Minimum direct gaps for a set of crystals of space group P-1

Listed below are the minimum direct gaps of 6 crystals of space group P-1, as calculated with r2SCAN+rVV10 in VASP. The geometries come from an earlier relaxation with HSE06+D3. Mean atomic masses are derived from the formulas and do not come from the calculations.

```
crystal        mean atomic mass (u)  minimum direct gap (eV)
H15C14SO                       7.46                     1.01
H3C4S2NO                      13.20                     1.46
PdH12C12N2Cl4                 13.95                     1.39
H2C9S2N2Cl2                   16.07                     1.52
Al2Si4O11                     20.13                     4.84
C4S3Cl4                       26.00                     2.30
```

The largest minimum direct gap in the table belongs to Al2Si4O11, at 4.84 eV, and the smallest to H15C14SO, at 1.01 eV. Crystals with a higher mean atomic mass mostly have a larger minimum direct gap as well, though the rule does not hold for every pair.

Against this tendency, PdH12C12N2Cl4 has a higher mean atomic mass than H3C4S2NO (13.95 u against 13.20 u) but a smaller minimum direct gap (1.39 eV against 1.46 eV). The 3 crystals that contain nitrogen have a mean minimum direct gap of 1.46 eV. For the others, the mean is 2.72 eV.

Some of these crystals exist only on paper. The calculations do not tell whether all of them can be made.